# Degree of spin polarisation near the Fermi level and density of states near the Fermi level of crystals that contain vanadium

For 14 crystals that contain vanadium I calculated degree of spin polarisation near the Fermi level and density of states near the Fermi level with PBEsol. The runs were done in SIESTA, and the results are in the table. The structures had been relaxed with PBE beforehand. The average atomic mass column is taken from the chemical formula, not computed.

\begin{tabular}{lrrrr}
\hline
crystal & structure & mean atomic mass (u) & degree of spin polarisation (\%) & DOS within 0.2 eV of the Fermi level (states/eV per atom) \\
\hline
ScZr2V & Pmm2 & 70 & 0.2 & 1.22 \\
CaV2PbO6 & P4/mmm & 45 & 9.7 & 0.33 \\
SrCaV2O6 & P4/mmm & 33 & 10.7 & 0.31 \\
Nb4VN5 & I4/mmm & 49 & 18.0 & 0.55 \\
Sr2VMnO6 & P4/mmm & 38 & 21.2 & 0.20 \\
Ca2VMnO6 & P4/mmm & 28 & 26.7 & 0.20 \\
VCo2Si & Heusler & 49 & 32.8 & 0.99 \\
Mg2VMnO6 & P4/mmm & 25 & 34.5 & 0.20 \\
V2SeS & P-6m2 & 53 & 38.1 & 0.72 \\
VInSi2S2 & P4mm & 48 & 45.9 & 0.48 \\
VSi2BiS2 & P4mm & 63 & 50.1 & 0.51 \\
Ba2VNiO6 & P4/mmm & 48 & 73.5 & 0.54 \\
NbVO4 & I-4m2 & 35 & 89.7 & 0.55 \\
TiVO4 & Cmmm & 27 & 99.6 & 0.49 \\
\hline
\end{tabular}

In most cases, the crystal with the higher mean atomic mass also has the higher density of states near the Fermi level. Sr2VMnO6 goes against this: its mean atomic mass is higher than that of TiVO4 (38 u against 27 u), yet its density of states near the Fermi level is lower (0.20 states/eV per atom against 0.49 states/eV per atom). A further exception is VInSi2S2 against NbVO4. VInSi2S2 has 48 u for mean atomic mass and NbVO4 has 35 u, so VInSi2S2 has the higher mean atomic mass, while the density of states near the Fermi level of VInSi2S2 (0.48 states/eV per atom) is lower than that of NbVO4 (0.55 states/eV per atom).